## Elastic constant C12 and lattice thermal conductivity at 300 K across crystals with the half-Heusler structure

We ran PET-OMat-S calculations in UPET 0.3.1 on 9 crystals with the half-Heusler structure, and what you see in the table are the resulting elastic constant C12 and lattice thermal conductivity at 300 K.

```json
[
  {"crystal": "LuPdSb", "C12 (GPa)": 65.46, "lattice thermal conductivity at 300 K (W/(m K))": 7.3},
  {"crystal": "ScPdSb", "C12 (GPa)": 76.85, "lattice thermal conductivity at 300 K (W/(m K))": 12.1},
  {"crystal": "LuNiSb", "C12 (GPa)": 49.43, "lattice thermal conductivity at 300 K (W/(m K))": 10.7},
  {"crystal": "HfNiSi", "C12 (GPa)": 92.59, "lattice thermal conductivity at 300 K (W/(m K))": 31.9},
  {"crystal": "HfNiSn", "C12 (GPa)": 72.36, "lattice thermal conductivity at 300 K (W/(m K))": 16.3},
  {"crystal": "TiPtSi", "C12 (GPa)": 129.20, "lattice thermal conductivity at 300 K (W/(m K))": 26.9},
  {"crystal": "ZrCoAs", "C12 (GPa)": 72.17, "lattice thermal conductivity at 300 K (W/(m K))": 18.8},
  {"crystal": "TiNiGe", "C12 (GPa)": 98.59, "lattice thermal conductivity at 300 K (W/(m K))": 19.4},
  {"crystal": "VRuSb", "C12 (GPa)": 125.98, "lattice thermal conductivity at 300 K (W/(m K))": 12.8}
]
```

The elastic constant C12 spans from 49.43 GPa for LuNiSb up to 129.20 GPa for TiPtSi. There's a tendency here. Where the lattice thermal conductivity at 300 K is higher, the elastic constant C12 is usually higher as well. Against the trend, HfNiSi has a higher lattice thermal conductivity at 300 K than VRuSb, 31.9 W/(m K) against 12.8 W/(m K), and an elastic constant C12 that is lower, 92.59 GPa against 125.98 GPa.